Crystals that contain indium: volume per atom and band gap

Table below has 14 crystals that contain indium. Columns: volume per atom and band gap. All values calculated with r2SCAN+D3(BJ)-ATM in the unnamed plane-wave code.

```
crystal        structure  volume per atom (Å³)  band gap (eV)
Ga2In2BiSbAs2         Pm                 29.08          0.000
InAuF4              Cmmm                 16.81          0.305
In3BiTe5Se            Cm                 30.89          0.313
In5As4P              I-4                 27.59          0.332
In4As3P             Cmm2                 27.45          0.371
InSe               P-6m2                 29.75          0.836
Al2Ga2InAs5         Imm2                 23.61          1.252
In2O3               Fdd2                 12.14          1.253
Ga3InAsP3           Amm2                 21.96          1.384
ScAlIn2N4           Pmmm                 11.27          1.530
YSc2In2N5            R3m                 12.42          1.592
In2Au2SeS3            C2                 24.75          1.674
InGaZnO4             R3m                 11.58          1.789
Sc3InO6              R-3                 11.88          4.629
```

For band gap, Sc3InO6 is at the top with 4.629 eV and Ga2In2BiSbAs2 at the bottom with 0.000 eV. As volume per atom goes up, band gap mostly goes down. A few rows do not fit. InSe is an exception with respect to InAuF4. Its volume per atom is larger (29.75 Å³ against 16.81 Å³), but its band gap is larger (0.836 eV against 0.305 eV). Same for In2Au2SeS3 and In2O3. In2Au2SeS3 has the larger volume per atom, 24.75 Å³ against 12.14 Å³. Its band gap of 1.674 eV is still larger than the 1.253 eV of In2O3. Of these crystals, 3 contain scandium. Their band gaps average 2.584 eV, against 0.864 eV for the others.